Calculation of Debye temperature, elastic constant C11 and minimum optical phonon frequency for crystals that contain cobalt

Calculations were carried out with SevenNet at the SevenNet-0 level for 13 crystals that contain cobalt. The Debye temperature, elastic constant C11 and minimum optical phonon frequency obtained are listed below.

```
crystal                elastic Debye temperature (K)  C11 (GPa)  min. optical phonon at Γ (cm⁻¹)
Y2CoSn8 (P4/mmm)                                 130       76.8                            19.94
Ti2FeCoSb2 (R3m)                                 304      177.6                            74.74
Co2PtSi6 (P-3m1)                                 249      192.2                            43.21
ZrCoAs (half-Heusler)                            295      205.9                           150.06
Hf3Co3SiGe2 (P-6)                                284      213.5                            77.61
TaCo2Ag (P4/mmm)                                 261      216.5                            80.55
ZrCoRuSi2 (I-4m2)                                365      221.6                           122.85
MnCoNi6 (P4/mmm)                                 408      245.7                           132.26
TaCo3Ru3Mo (P-4m2)                               239      250.5                            64.90
Al2CoRu (P4/mmm)                                 406      253.3                           116.97
Co2Ni3Cu3 (P4mm)                                 354      273.2                            62.03
Co3W3Si2Ge (P-62m)                               282      299.2                            47.08
Co6WMo (P4/mmm)                                  402      410.0                           100.81
```

A tendency is observed for the minimum optical phonon frequency to be higher where the Debye temperature is higher. A departure from this tendency is seen for Co2Ni3Cu3 and TaCo2Ag. Although the Debye temperature of Co2Ni3Cu3 (354 K) is higher than that of TaCo2Ag (261 K), its minimum optical phonon frequency is lower, at 62.03 cm⁻¹ against 80.55 cm⁻¹. The highest minimum optical phonon frequency in the table is found for ZrCoAs (150.06 cm⁻¹), and the lowest for Y2CoSn8 (19.94 cm⁻¹).